The table lists the distance to the site's neighbours and change in volume per atom of 14 point defects in crystals that contain oxygen. All values were calculated with PET-OMAD-S in UPET.

| crystal | crystal structure | defect | mean distance to neighbours (Å) | change in volume (%) |
|---|---|---|---|---|
| RuO2 | P4_2/mnm | Zr-doped, cell of 24 atoms | 2.0598 | 3.16 |
| RuBiO3 | R3c | Pb-doped, cell of 30 atoms | 2.5727 | 0.84 |
| TiIrO4 | Cmmm | Al-doped, cell of 24 atoms | 1.9154 | -2.07 |
| ZrHfCO | R3m | F-doped, cell of 28 atoms | 2.4490 | 1.02 |
| Ba2LaTaO6 | R-3 | 4.17% F | 2.2321 | 0.54 |
| ZnO | rock salt | Mg-doped, cell of 32 atoms | 2.1171 | -0.23 |
| LiAg2AsO4 | I-42m | Pb-doped, cell of 32 atoms | 2.5046 | 2.85 |
| ScTaO4 | Pnc2 | Zr-doped, cell of 24 atoms | 2.0956 | 0.85 |
| AlCuO2 | R-3m | Zn-doped, cell of 28 atoms | 1.9102 | 0.53 |
| ZrO2 | rutile | Y-doped, cell of 24 atoms | 2.2220 | 2.43 |
| WO2 | rutile | 25% N | 1.9772 | 0.78 |
| BaReO3 | cubic perovskite | 25% Nb | 2.0058 | 1.34 |
| BaHf2SnO6 | Pmm2 | 8.33% F | 2.2287 | 0.95 |
| BaMoO3 | cubic perovskite | Cs-doped, cell of 40 atoms | 2.8894 | 0.02 |

No clear trend links the distance to the site's neighbours to the change in volume per atom here. Top of the range in distance to the site's neighbours: Cs-doped BaMoO3, 2.8894 Å. Bottom: Zn-doped AlCuO2, 1.9102 Å.